### Computed maximum atomic spin moment, work function and surface energy of films that contain palladium

The following table reports calculated values of the maximum atomic spin moment, work function and surface energy for 8 films that contain palladium, obtained at the PBEsol level in the unnamed code.

| crystal | crystal structure | film | max. spin moment of an atom (μB) | work function (eV) | surface energy (J/m²) |
|---|---|---|---|---|---|
| LiMnPd2(110) | Heusler | 8.5 Å | 3.982 | 4.2 | 1.45 |
| Ni4Pd(10-11) | R-3m | 6.6 Å | 0.839 | 4.9 | 2.32 |
| MnPdGe(10-10) | P-62m | 4.1 Å | 3.730 | 4.5 | 1.55 |
| CrCo2Pd3O6(010) | C2/m | 4.3 Å | 1.881 | 4.5 | 1.57 |
| Ni5Pd(100) | C2/m | 3.8 Å | 0.851 | 4.5 | 2.50 |
| NiPd(10-10) | R-3m | 3.8 Å | 0.945 | 5.0 | 2.08 |
| CoPd(110) | Pmmm | 4.2 Å | 1.946 | 5.2 | 1.88 |
| CoNiPd(11-20) | P3m1 | 5.2 Å | 1.997 | 4.6 | 2.19 |

The maximum atomic spin moment spans the range from 0.839 μB for Ni4Pd(10-11) to 3.982 μB for LiMnPd2(110). On the whole, the surface energy and the maximum atomic spin moment move in opposite directions: where the surface energy is higher, the maximum atomic spin moment is usually smaller.

One pair that goes against it is CoNiPd(11-20) and CrCo2Pd3O6(010). Although CoNiPd(11-20) has the higher surface energy, 2.19 J/m² compared with 1.57 J/m², its maximum atomic spin moment of 1.997 μB is larger than the 1.881 μB of CrCo2Pd3O6(010). The 4 crystals that contain nickel have a mean maximum atomic spin moment of 1.158 μB, compared with 2.885 μB for the remainder.